### Degree of spin polarisation near the Fermi level, Fermi velocity and net spin moment per atom for a set of crystals that contain aluminium

This table gives calculated values of the degree of spin polarisation near the Fermi level, Fermi velocity and net spin moment per atom for 7 crystals that contain aluminium. The calculations used PBE as implemented in Quantum ESPRESSO. Before these calculations, the structures were relaxed with a different method, PBEsol. Unlike the other columns, the mean atomic mass is not calculated but taken from the formula of each crystal.

```
crystal,structure,degree of spin polarisation (%),mean Fermi velocity (×10⁵ m/s),net moment per atom (μB),mean atomic mass (u)
AlCo2Ni,C2/m,63,2.21,0.73,50.9
AlCo,P3m1,48,2.45,0.62,43.0
AlCo2Ir,Immm,60,2.45,0.89,84.3
MnAl,CsCl type,82,2.67,0.94,41.0
TiAlCoIr,Pmmm,45,3.14,0.22,81.5
AlCoCu,Pmmm,65,4.68,0.45,49.8
Al3Co,R-3m,22,5.16,0.13,35.0
```

On the whole, the degree of spin polarisation near the Fermi level and the net spin moment per atom rise together: where the degree of spin polarisation near the Fermi level is higher, the net spin moment per atom is mostly larger too. One counterexample is AlCoCu, whose degree of spin polarisation near the Fermi level of 65 % is higher than that of AlCo2Ir (60 %), although its net spin moment per atom, 0.45 μB, is smaller than the 0.89 μB of AlCo2Ir. The net spin moment per atom ranges from 0.13 μB for Al3Co to 0.94 μB for MnAl.